## A table of degree of spin polarisation near the Fermi level, maximum atomic spin moment and volume per atom for crystals of space group P3m1 that contain copper

Using VASP with PBEsol, the degree of spin polarisation near the Fermi level, maximum atomic spin moment and volume per atom were calculated for 6 crystals of space group P3m1 that contain copper. The table below shows what came out.

| crystal | degree of spin polarisation (%) | max. spin moment of an atom (μB) | volume per atom (Å³) |
|---|---|---|---|
| MgCu3O4 | 3 | 0.064 | 11.32 |
| Al4CoCu3 | 23 | 0.951 | 13.27 |
| TiCo3Cu4 | 42 | 1.585 | 11.49 |
| MnCuPt | 28 | 3.287 | 13.39 |
| Ni2CuIr3 | 13 | 0.648 | 12.74 |
| Mn3Cu2PtSb3 | 12 | 3.912 | 18.43 |

The volume per atom and the maximum atomic spin moment tend to go together here. In most cases, a crystal whose volume per atom is larger also has a maximum atomic spin moment that is larger, although there can be exceptions. One exception is given by Al4CoCu3 and TiCo3Cu4, with values of volume per atom of 13.27 Å³ and 11.49 Å³ and values of maximum atomic spin moment of 0.951 μB and 1.585 μB. Here the crystal with the larger volume per atom, Al4CoCu3, has the smaller maximum atomic spin moment. Looking only at the volume per atom, we could hardly tell Al4CoCu3 (13.27 Å³) from MnCuPt (13.39 Å³). Their maximum atomic spin moment, however, is clearly different, with 0.951 μB for Al4CoCu3 and 3.287 μB for MnCuPt.